Crystals of four elements, calculated minimum optical phonon frequency and minimum direct gap

For 17 crystals of four elements, minimum optical phonon frequency and minimum direct gap were calculated with optB88-vdW, using CP2K.

| crystal | structure | min. optical phonon at Γ (cm⁻¹) | minimum direct gap (eV) |
|---|---|---|---|
| YSc2AlN4 | Pmmm | -181.6 | 0.40 |
| CuBiTeCl2 | Cmcm | -42.3 | 1.17 |
| ZrHfSe3S | P3m1 | 17.6 | 1.01 |
| WMoTe2Se2 | P-6m2 | 20.1 | 0.59 |
| Cs2InAgCl6 | Fm-3m | 29.8 | 0.93 |
| ZnBiAsSe | R3m | 31.0 | 0.58 |
| GeBiSbTe4 | R3m | 31.9 | 0.32 |
| CsRbIBr | P4/mmm | 32.0 | 3.74 |
| CsKHCl | P4mm | 33.4 | 3.31 |
| Cs2ScAgCl6 | Fm-3m | 43.4 | 3.34 |
| ZnCdTeSe | R3m | 50.6 | 0.53 |
| Cs2PdBr3Cl | Amm2 | 54.0 | 1.21 |
| GeSnTeSe | R3m | 56.8 | 0.59 |
| K2GaInS4 | I-4 | 63.1 | 1.95 |
| HfPtSe2S2 | Pm | 66.7 | 0.77 |
| Al3BAs2P2 | P3m1 | 68.9 | 0.64 |
| AlGa2As2P | I-4m2 | 100.8 | 0.93 |

In this table the minimum direct gap and the minimum optical phonon frequency show no clear relation. Minimum optical phonon frequency ranges from -181.6 cm⁻¹ for YSc2AlN4 to 100.8 cm⁻¹ for AlGa2As2P. The table lists imaginary phonon frequencies as negative numbers. Any negative value shows that this form of the structure is not stable.